With the unnamed code, the mean nearest-neighbour distance and density were computed at the r2SCAN+D3(BJ) level for 8 crystals of space group R3m that contain sulfur, which are collected in the following table. The mean atomic mass listed in the table follows from the formula of each crystal rather than from the computed results.

```
crystal	mean nearest-neighbour distance (Å)	mean atomic mass (u)	density (g/cm³)
WTeS	2.5208	114.50	8.97
ScBiTe2S	2.8758	108.24	6.17
Zn5Te2Se2S	2.4563	77.21	5.36
Hg5Te2Se2S	2.6762	144.82	7.87
AlAgSeS	2.3094	61.47	4.43
ZnS	2.3213	48.72	4.20
Cd5Te2Se2S	2.6592	100.73	5.57
Bi2TeSeS	2.8882	131.32	7.31
```

The mean nearest-neighbour distance and the mean atomic mass largely increase together: the higher the mean atomic mass, the larger the mean nearest-neighbour distance in most cases. Against this tendency, the mean nearest-neighbour distance of WTeS (2.5208 Å) is smaller than that of ScBiTe2S (2.8758 Å), even though the mean atomic mass of WTeS (114.50 u) is higher than that of ScBiTe2S (108.24 u).

When one element is exchanged for the next heavier member of its group, as in Zn5Te2Se2S 2.4563 Å, Cd5Te2Se2S 2.6592 Å, Hg5Te2Se2S 2.6762 Å, the mean nearest-neighbour distance rises each time. The mean nearest-neighbour distance ranges from 2.3094 Å for AlAgSeS to 2.8882 Å for Bi2TeSeS.